## Table of density and volume per atom for crystals of space group P6_3/mmc

For 12 crystals of space group P6_3/mmc, the density and volume per atom were calculated with LDA, using the unnamed plane-wave code, and are listed below. The mean atomic mass is taken from the formula, not calculated.

```
crystal	mean atomic mass (u)	density (g/cm³)	volume per atom (Å³)
Ga	70	6.75	17.17
WSe2	114	9.68	19.54
K	39	1.00	64.64
Ti3AlC2	32	4.44	12.14
Ru	101	12.77	13.14
Rb	85	1.75	81.20
MoTe2	117	8.10	23.99
Mn	55	8.62	10.58
Mo	96	10.43	15.28
Mg	24	1.86	21.66
Al	27	2.83	15.84
Na	23	1.14	33.48
```

Rb shows the largest volume per atom in the table, 81.20 Å³. The smallest volume per atom, 10.58 Å³, belongs to Mn. In most cases, a larger volume per atom goes with a lower density.

Compared with Ti3AlC2, WSe2 has a larger volume per atom (19.54 Å³ against 12.14 Å³) but a density that is higher (9.68 g/cm³ against 4.44 g/cm³). This pair runs against the tendency. The higher density of WSe2 comes from its heavier atoms: the mean atomic mass is 114 u, compared with 32 u for Ti3AlC2. This outweighs the larger volume per atom of WSe2.